## Band gaps for a set of crystals that contain gallium

For this report I calculated the band gaps of 8 crystals that contain gallium, using PBEsol+D3 in GPAW, and the results are gathered in the table below. The crystal structures had already been relaxed with r2SCAN before these calculations were done. The mean atomic mass in the table is not a calculated result, as it follows directly from the chemical formula.

```
crystal	structure	mean atomic mass (u)	band gap (eV)
GaInAs2	P3m1	83.6	0.000
GaIn5Sb6	C2/m	114.5	0.000
Ga6As5N	P31m	67.2	0.000
Ga4B2Sb3N3	Cm	59.0	0.000
GaAs	zinc blende	72.3	0.472
Ga8GeSnO16	P-1	38.7	2.147
Ga4GeO8	C2/m	36.9	2.265
Ga2O3	R-3c	37.5	2.728
```

- If the table is split into the 3 crystals that contain oxygen and the remainder, the mean band gap is 2.380 eV for the first group and 0.094 eV for the second.
- On the whole, crystals with a higher mean atomic mass have a smaller band gap, although the pattern is not perfect.
- GaAs goes against this. Its mean atomic mass is higher than that of Ga4B2Sb3N3 (72.3 u against 59.0 u), yet its band gap is larger (0.472 eV against 0.000 eV).